Worked example: Poisson's ratio, elastic constant C13 and volume per atom of crystals of space group P6_3/mmc

The table below lists the Poisson's ratio, elastic constant C13 and volume per atom of 14 crystals of space group P6_3/mmc, all calculated with PBEsol in the unnamed code.

```
crystal   Poisson's ratio  C13 (GPa)  volume per atom (Å³)
Ti2In                0.30      48.85                17.892
LaCuO2               0.39      79.63                17.680
Rb3W2Cl9             0.27       7.78                26.798
Ta3SiC2              0.31     212.51                12.623
AlAuS2               0.34      55.61                19.056
ThCd3                0.38      56.50                23.940
Sn                   0.27      20.33                34.893
MgHfSi               0.28      67.64                17.334
Zr2TlC               0.23      64.50                18.060
ThAl3                0.29      62.64                20.778
Ti2AlB               0.23      59.21                14.720
Ti3AlC2              0.18      74.25                12.426
Hf3AlC2              0.19      77.93                14.979
Sr3BPO3              0.23      29.47                18.633
```

Of the crystals in the table, Sn has the largest volume per atom, 34.893 Å³, and Ti3AlC2 has the smallest, 12.426 Å³. In most cases, the crystal with the larger volume per atom has the lower elastic constant C13. A counterexample is found in ThAl3 and Ti2In: 20.778 Å³ against 17.892 Å³ in volume per atom, so ThAl3 has the larger volume per atom, but 62.64 GPa against 48.85 GPa in elastic constant C13, so its elastic constant C13 is higher. Averaged over the 4 crystals that contain carbon, the volume per atom is 14.522 Å³. For the remaining crystals the average is 21.172 Å³. Although Ta3SiC2 and Ti3AlC2 agree closely in volume per atom (12.623 Å³ and 12.426 Å³), the elastic constant C13 of Ta3SiC2 is 212.51 GPa and that of Ti3AlC2 is 74.25 GPa.